## Computed values for crystals that contain lithium: Fermi velocity and density of states near the Fermi level

The table covers 9 crystals that contain lithium. Its columns give the Fermi velocity and density of states near the Fermi level, as calculated with PBEsol in FLEUR MaX-R8.1. All structures were first relaxed with r2SCAN. The values were then calculated on these structures. The mean atomic mass is not a calculated result. It follows from the chemical formula.

```
crystal,structure,mean atomic mass (u),mean Fermi velocity (×10⁵ m/s),DOS within 0.2 eV of the Fermi level (states/eV per atom)
LiHg,CsCl type,104,11.99,0.3
LiBi,CsCl type,108,13.96,0.3
Li2AuSn,F-43m,82,10.52,0.3
LiMoO2,R-3m,34,6.60,0.3
LiPd2Sn,Heusler,85,8.53,0.4
LiZn,Fd-3m,36,10.10,0.3
Li2CuSb,Heusler,50,6.41,0.3
LiBi,R-3m,108,9.33,0.4
LiNiO2,R-3m,24,1.64,0.6
```

Most crystals with a higher mean atomic mass also show a higher Fermi velocity. LiPd2Sn and LiZn are an exception. LiPd2Sn has the higher mean atomic mass (85 u against 36 u). Yet its Fermi velocity is lower, at 8.53 ×10⁵ m/s against 10.10 ×10⁵ m/s.